## Maximum atomic spin moment and gap between filled and empty levels of germanium-doped crystals, calculated values

Calculations with LDA in SIESTA supply the maximum atomic spin moment and gap between filled and empty levels of the 6 germanium-doped crystals shown below. These calculations start from structures that had been relaxed with HSE06.

| crystal | crystal structure | defect | max. spin moment of an atom (μB) | gap between filled and empty levels (eV) |
|---|---|---|---|---|
| TaNO | C2/m | Ge-doped, cell of 36 atoms | 0.551 | 0.286 |
| AuPO4 | C2/c | Ge-doped, cell of 36 atoms | 0.493 | 0.274 |
| TaBiO4 | P-1 | Ge-doped, cell of 24 atoms | 0.453 | 0.379 |
| Ta2O5 | C2/c | Ge-doped, cell of 28 atoms | 0.581 | 0.208 |
| KPH2O4 | Fdd2 | Ge-doped, cell of 32 atoms | 0.416 | 0.137 |
| ZnCN2 | I-42d | Ge-doped, cell of 32 atoms | 0.463 | 0.248 |

The largest maximum atomic spin moment in the table belongs to Ge-doped Ta2O5 (0.581 μB). The smallest is that of Ge-doped KPH2O4 (0.416 μB). The values of the gap between filled and empty levels and those of the maximum atomic spin moment vary independently of one another, as far as this table shows. Of the crystals listed, 3 contain tantalum. Their mean maximum atomic spin moment is 0.528 μB, compared with 0.457 μB for the others.